# Results of a calculation of densities of states near the Fermi level for crystals that contain titanium

We calculated the densities of states near the Fermi level of 10 crystals that contain titanium with TM as implemented in VASP 6.6.1, and the table that follows reports the values obtained. The structures used here were not relaxed in the present calculations but had previously been relaxed with r2SCAN. The mean atomic mass in the table is not a result of the calculations but follows directly from the chemical formula.

| crystal | structure | DOS within 0.2 eV of the Fermi level (states/eV per atom) | mean atomic mass (u) |
|---|---|---|---|
| TiMo | P4/nmm | 1.4 | 71.91 |
| Ti4W5 | P-3m1 | 1.2 | 123.41 |
| Ti2NbMoN2 | Imm2 | 0.9 | 52.10 |
| Ti3Al2Ni2Cu3 | Amm2 | 0.9 | 50.56 |
| TiVGe | P-62m | 0.8 | 57.15 |
| Ti2VMoN2 | Imm2 | 0.7 | 45.11 |
| Ti2Pd | I4/mmm | 0.6 | 67.38 |
| TiVN2 | R-3m | 0.6 | 31.71 |
| TiAlN2 | R-3m | 0.3 | 25.72 |
| TiSi | Pnma | 0.3 | 37.98 |

A general tendency emerges from the data, in that a higher mean atomic mass is usually found in crystals with a higher density of states near the Fermi level. Not all crystals follow the trend, as Ti3Al2Ni2Cu3 and Ti2Pd show. The density of states near the Fermi level is higher for Ti3Al2Ni2Cu3 (0.9 states/eV per atom versus 0.6 states/eV per atom), but the mean atomic mass of Ti3Al2Ni2Cu3, 50.56 u, is lower than that of Ti2Pd, 67.38 u.